### Table of minimum direct gaps for crystals that contain hafnium

The following 16 crystals that contain hafnium were calculated with r2SCAN+rVV10 in VASP, and the table gives their minimum direct gaps. The crystal structures had been relaxed with PBE before these calculations. Mean atomic masses in the table are derived from the formulae, not from the calculations.

| crystal | structure | minimum direct gap (eV) | mean atomic mass (u) |
|---|---|---|---|
| HfO2 | P4_2/nmc | 5.26 | 70 |
| ZrHfSi2O8 | I-4 | 4.96 | 38 |
| Ba2HfSi2O8 | P4bm | 4.86 | 49 |
| SrHfO3 | I4/mcm | 4.64 | 63 |
| SrHfO3 | Imma | 4.63 | 63 |
| BaSrHfSnO6 | F-43m | 4.48 | 62 |
| BaSrHf2O6 | P4/mmm | 4.47 | 68 |
| Sr2HfSnO6 | Fm-3m | 4.45 | 57 |
| Sr2ZrHfO6 | P2_1/c | 4.38 | 54 |
| Ca2HfSnO6 | Fm-3m | 4.15 | 47 |
| HfSnO4 | C2/m | 3.37 | 60 |
| HfGeO3 | Amm2 | 3.33 | 60 |
| ZrHfPb2O6 | P4mm | 3.01 | 78 |
| Hf5SnN8 | F-43m | 1.31 | 80 |
| Hf3TiS8 | P-4m2 | 0.61 | 70 |
| MgHfIn2O6 | P-6m2 | 0.51 | 53 |

No clear dependence of the mean atomic mass on the minimum direct gap can be read from the table. Splitting the table by whether the crystals contain strontium gives mean minimum direct gaps of 4.51 eV for those 6 crystals and 3.14 eV for the others.

The results say nothing about whether every crystal listed can be produced. Some of them exist only on paper.